Using VASP 6.6.1 with G0W0@PBE, we calculated the band gaps of 17 crystals of three elements. The table summarizes the values. All calculations used structures that had been relaxed beforehand with PBEsol. Unlike the other columns, the mean atomic mass comes from the formula alone, not from the calculations.

| crystal | mean atomic mass (u) | band gap (eV) |
|---|---|---|
| ZrHf3O8 (I-42m) | 62.9 | 6.01 |
| Li2HfF6 (P-31m) | 34.0 | 11.85 |
| Cs2BrCl (P4/mmm) | 95.3 | 7.24 |
| Li2CuI3 (P-3m1) | 76.4 | 2.62 |
| BaCaO2 (P-6m2) | 52.4 | 4.01 |
| CsLiTe (P4/nmm) | 89.1 | 3.49 |
| Mg3H3N (Pm-3m) | 12.8 | 4.78 |
| HfNiGe (half-Heusler) | 103.3 | 1.18 |
| LiCdF3 (cubic perovskite) | 35.3 | 5.38 |
| AlGa3P4 (P3m1) | 45.0 | 2.11 |
| YAl2N3 (P3m1) | 30.8 | 3.13 |
| K2BaS2 (P-3m1) | 55.9 | 4.23 |
| BaSrO2 (P-6m2) | 64.2 | 4.01 |
| BiSbO4 (Cmmm) | 65.8 | 1.90 |
| In3BN4 (Pm) | 51.4 | 0.59 |
| NaLi5As2 (P3m1) | 25.9 | 1.48 |
| TiSiO4 (I-4) | 23.3 | 7.10 |

Of the crystals in the table, Li2HfF6 has the largest band gap, at 11.85 eV, and In3BN4 has the smallest, at 0.59 eV. The band gap does not follow the mean atomic mass in any clear way across this set. The 3 crystals that contain hafnium have a mean band gap of 6.35 eV. For the others, the mean is 3.72 eV.